The 8 crystals of two elements in the table come with their mean nearest-neighbour distance and density. These are rev-vdW-DF2 results from CP2K 2026.2. The mean atomic mass follows directly from each formula.

| crystal | mean nearest-neighbour distance (Å) | density (g/cm³) | mean atomic mass (u) |
|---|---|---|---|
| SiO2 (fluorite) | 1.9843 | 4.15 | 20 |
| Mg3As2 (Pn-3m) | 2.7126 | 3.01 | 45 |
| AlSb (zinc blende) | 2.6971 | 4.09 | 74 |
| ZrZn (CsCl type) | 2.8789 | 7.08 | 78 |
| NbSe (WC type) | 2.6572 | 7.87 | 86 |
| SnSe2 (CdI2 type) | 2.7767 | 5.69 | 92 |
| Nb2Mo3 (C2/m) | 2.7577 | 9.50 | 95 |
| HfTe2 (CdI2 type) | 2.8976 | 7.77 | 145 |

The mean nearest-neighbour distance ranges from 1.9843 Å for SiO2 to 2.8976 Å for HfTe2. In this table, mean nearest-neighbour distance and mean atomic mass tend to rise together.

Compare Mg3As2 (mean nearest-neighbour distance 2.7126 Å, mean atomic mass 45 u) with NbSe (mean nearest-neighbour distance 2.6572 Å, mean atomic mass 86 u). Here the crystal with the larger mean nearest-neighbour distance has the lower mean atomic mass. ZrZn and HfTe2 have nearly the same mean nearest-neighbour distance, 2.8789 Å and 2.8976 Å. Their mean atomic mass differs clearly: 78 u against 145 u.